The defect formation energy, maximum shift of a host atom and outward shift of the neighbours were calculated for 15 point defects in crystals that contain cadmium. The method is PET-MAD-S 1.6. The program is UPET.

| crystal | crystal structure | defect | defect formation energy (eV) | max. shift of a host atom (Å) | mean outward shift of neighbours (Å) |
|---|---|---|---|---|---|
| Zn2CdHgS4 | P3m1 | Cd-on-Hg antisite, cell of 32 atoms | -1.240 | 0.04 | -0.01 |
| Sc6InCd | P-6m2 | Cd-on-Sc antisite (site 2 of 2), cell of 24 atoms | -0.109 | 0.08 | -0.01 |
| Al2Cd | I4/mmm | Cd vacancy, cell of 26 atoms | 0.220 | 0.22 | -0.07 |
| CdPbTeSe | R3m | Te-on-Se antisite, −0.5% biaxial strain in the (0001) plane, cell of 28 atoms | 0.398 | 0.14 | 0.11 |
| Cd5HgTeSe5 | P3m1 | Te-on-Se antisite (site 5 of 5), cell of 36 atoms | 0.437 | 0.13 | 0.13 |
| CdHgTeSe | P3m1 | Hg vacancy, cell of 35 atoms | 1.791 | 0.31 | -0.16 |
| CdHg3Se4 | P-42m | Hg vacancy (site 2 of 2), −0.5% biaxial strain in the (001) plane, cell of 31 atoms | 1.892 | 0.28 | -0.28 |
| CdHgSeS | Pmm2 | Se-on-Hg antisite, cell of 32 atoms | 1.955 | 0.72 | 0.02 |
| Zn2Cd2SeS3 | Pm | S vacancy (site 1 of 3), cell of 31 atoms | 2.423 | 0.66 | -0.31 |
| Cd5Te4Se | R3m | Cd vacancy (site 3 of 5), cell of 29 atoms | 2.958 | 0.34 | -0.04 |
| Cd4SeS3 | P3m1 | Se vacancy, cell of 31 atoms | 2.978 | 0.58 | -0.27 |
| Cd2SeS | P3m1 | S vacancy, cell of 35 atoms | 3.006 | 0.81 | -0.24 |
| ZnCd6S7 | Cm | S vacancy (site 6 of 7), cell of 27 atoms | 3.030 | 0.69 | -0.31 |
| Lu2CdS4 | spinel | S vacancy, cell of 27 atoms | 3.853 | 1.23 | -0.26 |
| Mg5ZnCdSe7 | Imm2 | Mg vacancy (site 3 of 5), cell of 27 atoms | 4.338 | 0.20 | 0.06 |

The defect formation energy ranges from -1.240 eV for the Cd-on-Hg antisite in Zn2CdHgS4 to 4.338 eV for the Mg vacancy in Mg5ZnCdSe7. The defect formation energy and the maximum shift of a host atom tend to rise together. A higher defect formation energy mostly goes with a larger maximum shift of a host atom. Compare the Mg vacancy in Mg5ZnCdSe7 and the Se-on-Hg antisite in CdHgSeS. The Mg vacancy in Mg5ZnCdSe7 has a higher defect formation energy, 4.338 eV against 1.955 eV. Yet its maximum shift of a host atom is smaller, 0.20 Å against 0.72 Å.